# Calculated density of states near the Fermi level, mean nearest-neighbour distance and work function for a set of films that contain titanium

This screening covered 12 films that contain titanium. Their density of states near the Fermi level, mean nearest-neighbour distance and work function were computed with PBEsol in VASP 6.6.1 and are collected in the table.

| crystal | crystal structure | film | DOS within 0.2 eV of the Fermi level (states/eV per atom) | mean nearest-neighbour distance (Å) | work function (eV) |
|---|---|---|---|---|---|
| Ti2C(001) | Fd-3m | 6.4 Å | 0.777 | 2.0625 | 3.874 |
| TiTaSi(001) | – | 7 Å, Ta at the surface | 1.124 | 2.5756 | 4.700 |
| TiAu2(100) | I4/mmm | 3.4 Å | 1.018 | 2.5875 | 4.825 |
| TiNiS2(010) | Imm2 | 11.2 Å | 0.559 | 2.2573 | 5.122 |
| TiIrSi2(100) | P2_1/m | 9.2 Å | 0.657 | 2.4264 | 4.070 |
| TiMoN(110) | Imma | 7.4 Å | 0.674 | 1.9803 | 3.488 |
| TiSiGe(001) | C2/c | 6.5 Å | 0.954 | 2.5689 | 4.013 |
| TiNbO4(100) | Cmmm | 9.9 Å | 0.439 | 1.9175 | 4.798 |
| TiNiSiGe(100) | Pmn2_1 | 5.8 Å | 0.765 | 2.4210 | 4.503 |
| TiTa2N3(001) | I4/mmm | 6.5 Å | 0.624 | 2.0871 | 3.196 |
| TiPt4Si2Ge(100) | – | 10 Å, Ti at the surface | 0.470 | 2.4464 | 4.525 |
| Ti3Nb(100) | I4/mmm | 5.9 Å | 1.679 | 2.6825 | 4.141 |

- The largest mean nearest-neighbour distance in the table, 2.6825 Å, is found for Ti3Nb(100). At the other end, TiNbO4(100) has the smallest mean nearest-neighbour distance, 1.9175 Å.
- Where the mean nearest-neighbour distance is larger, the density of states near the Fermi level is usually higher too.
- TiPt4Si2Ge(100) goes against the trend when set beside Ti2C(001). Its mean nearest-neighbour distance is larger, 2.4464 Å against 2.0625 Å, while its density of states near the Fermi level is lower, 0.470 states/eV per atom against 0.777 states/eV per atom.